**Table of band gaps for crystals of three elements**

For 13 crystals of three elements, the band gaps were calculated with HSE06@PBE using GPAW, and the results are given below. These calculations start from structures relaxed with another method, PBE+D3(BJ). Values of mean atomic mass follow from each formula and are not outputs of the calculations.

```
crystal,mean atomic mass (u),band gap (eV)
WMoS4 (P-6m2),68.0,1.3
CaPbF4 (P4/nmm),53.9,5.4
SbOF (Pna2_1),52.3,4.5
CdHg3Cl8 (P-42m),83.1,3.1
InSbS3 (R3m),66.6,1.1
GeSbSe (Pnna),91.1,1.3
In2PBr (R3m),85.1,1.7
Zr2Hf3Se10 (P-3m1),100.5,1.0
Sb4S3O3 (C2),63.1,2.3
BiSbTe3 (P2_1/m),142.7,0.5
NbBiBr8 (C2/m),94.1,1.4
CdHgBr4 (C2/m),105.4,2.8
LiH2N (P-42_1m),5.7,5.4
```

Crystals with a larger band gap mostly have a lower mean atomic mass, though not without exception. CdHgBr4 has a larger band gap than InSbS3 (2.8 eV against 1.1 eV), yet its mean atomic mass is higher: 105.4 u against 66.6 u.